We report the mean nearest-neighbour distance and surface energy of 12 films that contain copper, calculated at the PET-MAD-S 1.6 level with UPET.

| crystal | crystal structure | film | mean nearest-neighbour distance (Å) | surface energy (J/m²) |
|---|---|---|---|---|
| Al2Cu(100) | C2/m | 13.4 Å | 2.60 | 1.06 |
| CdCu2(110) | I4/mmm | 10.9 Å | 2.53 | 1.17 |
| CuTe(110) | rock salt | 3.8 Å | 2.53 | 0.41 |
| In4Cu(110) | Ccce | 5.4 Å | 2.64 | 0.50 |
| SrGaCu2(11-20) | R-3m | 4.2 Å | 2.57 | 1.02 |
| GaCuS2(100) | Pmn2_1 | 5.7 Å | 2.21 | 0.45 |
| ScCu2IN2(11-20) | P-6m2 | 6.5 Å | 2.08 | 0.57 |
| Al2NiCu(110) | P4/mmm | 4.1 Å | 2.45 | 1.46 |
| Mg2Cu(010) | Fddd | 4.5 Å | 2.53 | 1.06 |
| Al3Cu(010) | C2/m | 5.6 Å | 2.57 | 1.19 |
| InCu2Au2Sn(100) | I4mm | 4.0 Å | 2.59 | 0.92 |
| CuAuSnBi(11-20) | P3m1 | 6.7 Å | 2.67 | 0.66 |

We see no systematic dependence of surface energy on mean nearest-neighbour distance here. Among the 3 crystals that contain aluminium, the mean surface energy is 1.24 J/m². For all others it is 0.75 J/m². Among all entries, Al2NiCu(110) has the highest surface energy at 1.46 J/m², while CuTe(110) has the lowest at 0.41 J/m².